Films with (11-20) faces: ionisation energy and minimum direct gap

I run PBE calculations in SIESTA for 10 films with (11-20) faces, and the table shows the resulting ionisation energy and minimum direct gap. These values use structures that I first relax with PBEsol.

| crystal | crystal structure | film | ionisation energy (eV) | minimum direct gap (eV) |
|---|---|---|---|---|
| Cd3HgTe3Se(11-20) | R3m | 11.3 Å | 5.114 | 1.230 |
| MgZnHgTe3(11-20) | P3m1 | 4.5 Å | 5.395 | 2.412 |
| La2ScAlO6(11-20) | R-3 | 8.3 Å | 5.725 | 3.706 |
| HgCdSe2(11-20) | P3m1 | 8.7 Å | 5.526 | 1.392 |
| PdTeSe(11-20) | P3m1 | 3.9 Å | 4.259 | 0.551 |
| MgZnTe2(11-20) | R3m | 4.4 Å | 5.585 | 2.993 |
| SrIn2P2(11-20) | P6_3/mmc | 8.2 Å | 3.316 | 0.646 |
| GaInSbAs(11-20) | P3m1 | 4.3 Å | 5.063 | 1.589 |
| AlGa2SbP2(11-20) | – | 8 Å, Sb at the surface | 4.864 | 1.235 |
| In2SbAs(11-20) | R3m | 8.9 Å | 4.618 | 0.879 |

Crystals with a larger minimum direct gap mostly have a higher ionisation energy as well, though not without exception. MgZnHgTe3(11-20) and HgCdSe2(11-20) go against this: MgZnHgTe3(11-20) has the larger minimum direct gap (2.412 eV against 1.392 eV), yet its ionisation energy is lower, 5.395 eV against 5.526 eV. PdTeSe(11-20) has the smallest minimum direct gap, 0.551 eV, and La2ScAlO6(11-20) the largest, 3.706 eV. Averaged over the crystals that contain indium, 3 in all, the minimum direct gap is 1.038 eV. For the rest it is 1.931 eV.